Calculated band gaps of crystals that contain iron

Using VASP 6.6.1 at the HSE06 level, we obtain the band gaps of 15 crystals that contain iron, listed in the table. We first relax all structures with PBE and then run the calculations on them. The formula fixes the mean atomic mass, so this column is not a calculated result.

```
crystal	structure	band gap (eV)	mean atomic mass (u)
TaAlFe2	Heusler	1.84	79.91
AlFeBi2O6	R3	3.14	59.68
LiFePO4	Pnma	4.15	22.54
FeTeS	Pmn2_1	1.37	71.83
Sr2FeH6	Fm-3m	3.75	26.35
FeTeSe	Pmn2_1	1.38	87.47
AlFe2BiO6	R3	2.61	44.36
FeSO4	Cmcm	3.87	25.32
Li4MnFe3As4O16	Pm	2.44	28.78
FeSe	rock salt	0.00	67.41
Cs2CdFeC6N6	Fm-3m	5.65	36.89
AlGaFe2F10	C2/m	3.94	28.46
ScFeBi2O6	R3	3.32	61.48
Cs2TlFeF6	Fm-3m	3.52	64.00
Fe3Bi3S8	R-3m	0.00	75.07
```

The band gap and the mean atomic mass tend to run in opposite directions: where the band gap is larger, the mean atomic mass is usually lower. A comparison of Cs2TlFeF6 and Li4MnFe3As4O16 runs against this tendency. Cs2TlFeF6 has the larger band gap of the two (3.52 eV against 2.44 eV), while its mean atomic mass (64.00 u) is higher than that of Li4MnFe3As4O16 (28.78 u).